Calculated density of states near the Fermi level and defect formation energy across point defects in crystals that contain tantalum

This table covers 8 point defects in crystals that contain tantalum. Its columns show the density of states near the Fermi level and defect formation energy. Each value is the result of a calculation with LDA, done in VASP 6.6.1.

| crystal | crystal structure | defect | DOS within 0.4 eV of the Fermi level (states/eV per atom) | defect formation energy (eV) |
|---|---|---|---|---|
| TaNb2N3 | P-6m2 | Nb-on-Ta antisite, cell of 24 atoms | 0.1 | -0.031 |
| Ta2NbAl9 | C2/m | Ta vacancy, cell of 35 atoms | 0.2 | 1.998 |
| HfTa2C3 | Immm | C vacancy (site 1 of 2), cell of 29 atoms | 0.3 | 0.866 |
| TaSiC2 | P3m1 | Ta vacancy (site 2 of 3), cell of 35 atoms | 0.3 | 4.273 |
| TaMoN2 | P-3m1 | N interstitial, cell of 37 atoms | 0.3 | 2.885 |
| TaWS4 | – | W vacancy, sheet, cell of 35 atoms | 0.5 | 6.196 |
| Ta2Nb4C3 | Cm | Nb vacancy (site 4 of 4), cell of 26 atoms | 0.5 | 5.112 |
| TaRe | Cmmm | Ta vacancy, cell of 31 atoms | 0.6 | 2.945 |

In most cases, the crystal with the higher defect formation energy also has the higher density of states near the Fermi level. The tendency does not hold for the W vacancy in TaWS4 and the Ta vacancy in TaRe. With 6.196 eV against 2.945 eV, the W vacancy in TaWS4 has the higher defect formation energy, but with 0.5 states/eV per atom against 0.6 states/eV per atom, its density of states near the Fermi level is lower.

Two points about the defects. They are neutral, and their energies are for atoms exchanged with the pure elements.